Calculated values only: bulk modulus and elastic constant C11 of 11 crystals of space group I-4m2 that contain tellurium, obtained with UPET 0.3.1 at the PET-OMat-S level. Calculations of this kind do not show whether all of these crystals can be made. Some exist only on paper.

```
crystal,bulk modulus (GPa),C11 (GPa)
Al2CuAsTe2,56.29,100.6
Be4CdTe5,50.23,94.3
ZnCd4TeS4,50.83,80.4
Zn2HgTe2Se,42.03,73.8
Mg5TeSe2S2,45.21,71.9
Zn2HgTe3,38.98,67.9
Mg5TeSe4,41.86,65.7
Mg2HgTe2Se,36.93,59.9
MgCd2Te3,34.71,55.6
MgCd4Te5,34.40,55.2
Mg2HgTe3,34.10,54.6
```

Crystals with a higher elastic constant C11 mostly have a higher bulk modulus as well, though not in every case. Be4CdTe5 and ZnCd4TeS4 go against this: Be4CdTe5 has the higher elastic constant C11 (94.3 GPa against 80.4 GPa), yet its bulk modulus is lower, 50.23 GPa against 50.83 GPa.